Calculated values for crystals of space group P4mm, density and mean nearest-neighbour distance

Using LDA in CP2K, we computed the density and mean nearest-neighbour distance of 10 crystals of space group P4mm. The table summarizes what came out. The mean atomic mass follows from the formula, so it does not depend on the method used.

```
crystal      density (g/cm³)  mean atomic mass (u)  mean nearest-neighbour distance (Å)
SnPb3Se4                8.23                 132.0                               2.8870
Cd8Te2Se3S3             6.87                  93.0                               2.6825
Al2CuAg                 6.45                  56.3                               2.6349
Na2Mg2CS                2.18                  23.1                               2.3967
RbTi2PC                 3.40                  44.8                               2.3162
Al2TlPC                 5.31                  60.3                               2.2059
CdSn5O6                 6.70                  66.8                               2.1902
MgCdPb2O4               7.63                  76.9                               2.1541
ZnCu3O4                 5.99                  40.0                               1.9306
AlSbO3                  5.88                  39.3                               1.8937
```

Sorting by mean atomic mass and by density gives broadly similar orders, since crystals with a higher mean atomic mass tend to have a higher density. A counterexample: RbTi2PC (mean atomic mass 44.8 u, density 3.40 g/cm³) and AlSbO3 (mean atomic mass 39.3 u, density 5.88 g/cm³). The mean atomic mass of RbTi2PC is higher, yet its density is lower. RbTi2PC has heavier atoms than AlSbO3, yet it is less dense. This follows from the volume per atom, 21.879 Å³ for RbTi2PC against 11.118 Å³ for AlSbO3, because density is mean atomic mass divided by volume per atom. Al2TlPC and ZnCu3O4 form a further exception. Al2TlPC has 60.3 u for its mean atomic mass and ZnCu3O4 has 40.0 u, so the mean atomic mass of Al2TlPC is higher. Even so, Al2TlPC has a density of 5.31 g/cm³, which is lower than the 5.99 g/cm³ of ZnCu3O4. The heavier atoms of Al2TlPC would by themselves raise its density relative to ZnCu3O4. This is outweighed by the room they take up: 18.830 Å³ per atom for Al2TlPC, 11.097 Å³ for ZnCu3O4. That is why Al2TlPC ends up less dense.